The table below lists the mean nearest-neighbour distance, minimum optical phonon frequency, formation energy and maximum zone-centre phonon frequency without LO shift of 8 crystals of space group Pmm2 that contain arsenic, calculated with r2SCAN in VASP.

```
crystal     mean nearest-neighbour distance (Å)  min. optical phonon at Γ (cm⁻¹)  formation energy (eV/atom)  max. phonon at Γ, no LO shift (cm⁻¹)
Al4AsP3                                    2.38                            107.4                       −0.72                                441.18
Al4As3P                                    2.42                             91.6                       −0.66                                419.50
GaIn3As3N                                  2.42                            −65.8                       −0.18                                404.47
Al4SbAsP2                                  2.44                             76.5                       −0.55                                404.27
AlInAsP                                    2.45                             85.4                       −0.52                                400.43
GaIn3As3P                                  2.51                             48.3                       −0.38                                320.64
TaNb3As2P2                                 2.57                             77.4                       −0.90                                378.31
GaIn3SbAs3                                 2.62                             44.4                       −0.34                                235.41
```

As a rule, though with exceptions, a crystal whose minimum optical phonon frequency is higher has a lower formation energy. Compare Al4As3P with TaNb3As2P2. The former has the higher minimum optical phonon frequency, 91.6 cm⁻¹ against 77.4 cm⁻¹, but its formation energy is higher, −0.66 eV/atom against −0.90 eV/atom. At −0.18 eV/atom, the formation energy of GaIn3As3N is the highest listed, whereas that of TaNb3As2P2, at −0.90 eV/atom, is the lowest.

Where the table gives a negative phonon frequency, that frequency is in fact imaginary, so the crystal is not stable in the structure shown.